Calculations with WC in Quantum ESPRESSO 7.5 supply the ionisation energy and minimum direct gap of 11 films with (11-20) faces, and the table collects the results. The structures used here were not relaxed with the same method but had been relaxed beforehand with PBE.

| crystal | crystal structure | film | ionisation energy (eV) | minimum direct gap (eV) |
|---|---|---|---|---|
| ScAlN2(11-20) | P3m1 | 10.0 Å | 4.3 | 2.25 |
| CdPbTeSe(11-20) | R3m | 8.7 Å | 5.1 | 1.80 |
| MgCd2Te3(11-20) | P3m1 | 9.3 Å | 5.5 | 1.66 |
| Sc2CS(11-20) | P3m1 | 5.7 Å | 3.5 | 1.07 |
| B2PN(11-20) | P3m1 | 8.7 Å | 4.7 | 0.96 |
| TiSiC2(11-20) | R3m | 9.6 Å | 4.3 | 0.94 |
| ZnCdO2(11-20) | P3m1 | 6.9 Å | 5.9 | 0.88 |
| Al2TeC(11-20) | – | 7 Å, Te at the surface | 4.7 | 0.86 |
| GaInSb2(11-20) | R3m | 9.1 Å | 4.6 | 0.74 |
| SrMg2N2(11-20) | P-3m1 | 7.3 Å | 3.4 | 0.69 |
| Al5As4P(11-20) | R3m | 6.0 Å | 5.4 | 0.35 |

The ionisation energy does not appear to follow the minimum direct gap in any clear way for these crystals. The two ends of the table in minimum direct gap are ScAlN2(11-20), with 2.25 eV, and Al5As4P(11-20), with 0.35 eV, the former having the largest minimum direct gap and the latter the smallest minimum direct gap.